# Zinc interstitials: gap between filled and empty levels and maximum shift of a host atom

Here we look at 10 zinc interstitials. Their gap between filled and empty levels and maximum shift of a host atom were calculated with PBEsol in VASP and are given in the table.

```json
[
  {"crystal": "MgSc4ZnS8", "crystal structure": "F-43m", "defect": "Zn interstitial, cell of 29 atoms", "gap between filled and empty levels (eV)": 0.00, "max. shift of a host atom (Å)": 2.2},
  {"crystal": "ZnIn4CdO8", "crystal structure": "F-43m", "defect": "Zn interstitial, cell of 29 atoms", "gap between filled and empty levels (eV)": 0.00, "max. shift of a host atom (Å)": 1.3},
  {"crystal": "MgZn2CdO4", "crystal structure": "Cm", "defect": "Zn interstitial, cell of 33 atoms", "gap between filled and empty levels (eV)": 0.69, "max. shift of a host atom (Å)": 1.2},
  {"crystal": "MgZnO2", "crystal structure": "Cm", "defect": "Zn interstitial, cell of 37 atoms", "gap between filled and empty levels (eV)": 0.42, "max. shift of a host atom (Å)": 0.9},
  {"crystal": "Ba2ZnO3", "crystal structure": "C2/c", "defect": "Zn interstitial, cell of 25 atoms", "gap between filled and empty levels (eV)": 1.71, "max. shift of a host atom (Å)": 0.5},
  {"crystal": "ZnCdSe2", "crystal structure": "P3m1", "defect": "Zn interstitial, cell of 33 atoms", "gap between filled and empty levels (eV)": 0.00, "max. shift of a host atom (Å)": 0.2},
  {"crystal": "Mg2Zn3S5", "crystal structure": "R3m", "defect": "Zn interstitial, cell of 31 atoms", "gap between filled and empty levels (eV)": 1.15, "max. shift of a host atom (Å)": 0.1},
  {"crystal": "Zn3Cd2S5", "crystal structure": "R3m", "defect": "Zn interstitial, cell of 31 atoms", "gap between filled and empty levels (eV)": 0.29, "max. shift of a host atom (Å)": 0.1},
  {"crystal": "Zn6Te5S", "crystal structure": "P-4m2", "defect": "Zn interstitial, cell of 25 atoms", "gap between filled and empty levels (eV)": 0.00, "max. shift of a host atom (Å)": 0.1},
  {"crystal": "ZnSe", "crystal structure": "zinc blende", "defect": "Zn interstitial, cell of 33 atoms", "gap between filled and empty levels (eV)": 0.05, "max. shift of a host atom (Å)": 0.1}
]
```

Knowing the maximum shift of a host atom of a crystal here tells us little about its gap between filled and empty levels.